The table lists the band gaps of 9 crystals with the antifluorite structure, calculated with HSE06 in VASP. The mean atomic mass in the table is determined by the composition alone and is not an output of the calculations.

| crystal | mean atomic mass (u) | band gap (eV) |
|---|---|---|
| Mg2Sn | 55.8 | 0.17 |
| Mg2Ge | 40.4 | 0.51 |
| Ca2C | 30.7 | 0.82 |
| Ca2Si | 36.1 | 1.03 |
| Rb2Te | 99.5 | 2.66 |
| Na2Te | 57.9 | 2.83 |
| K2Se | 52.4 | 3.03 |
| K2S | 36.8 | 3.32 |
| Na2S | 26.0 | 3.52 |

The band gap and the mean atomic mass show no systematic relation here. Of the crystals in the table, Na2S has the largest band gap (3.52 eV) and Mg2Sn the smallest band gap (0.17 eV).